Below are calculated values of the surface energy and density of states near the Fermi level for 14 films with (11-20) faces that contain nitrogen. The method throughout was r2SCAN, run in the unnamed code.

| crystal | crystal structure | film | surface energy (J/m²) | DOS within 0.2 eV of the Fermi level (states/eV per atom) |
|---|---|---|---|---|
| Ti3AlN4(11-20) | P3m1 | 6.4 Å | 1.688 | 0.34 |
| ZrMoN2(11-20) | P-6m2 | 8.9 Å | 1.770 | 0.63 |
| MoN(11-20) | WC type | 12.8 Å | 2.055 | 0.53 |
| Ti2AlN(11-20) | P6_3/mmc | 6.0 Å | 2.351 | 0.62 |
| VMoN2(11-20) | P-6m2 | 6.9 Å | 2.634 | 0.55 |
| ZrHfNbN3(11-20) | P3m1 | 6.3 Å | 2.641 | 0.38 |
| Ti6NO2(11-20) | P-31m | 10.2 Å | 2.747 | 0.98 |
| Nb2CN(11-20) | R-3m | 4.7 Å | 2.970 | 0.56 |
| TiMo3C2N2(11-20) | P-3m1 | 7.1 Å | 3.113 | 0.55 |
| Zr3NbC2N2(11-20) | R-3m | 4.8 Å | 3.229 | 0.41 |
| TaNb2N3(11-20) | P-6m2 | 4.4 Å | 3.305 | 0.79 |
| ZrHfCN(11-20) | R3m | 9.8 Å | 3.323 | 0.34 |
| Ti2CN(11-20) | R-3m | 7.5 Å | 3.392 | 0.32 |
| Ta6C2N(11-20) | P312 | 5.4 Å | 3.627 | 0.72 |

Of the crystals listed, Ti6NO2(11-20) has the highest density of states near the Fermi level, at 0.98 states/eV per atom, whilst Ti2CN(11-20) has the lowest, at 0.32 states/eV per atom. No obvious pattern links the density of states near the Fermi level of these crystals to their surface energy.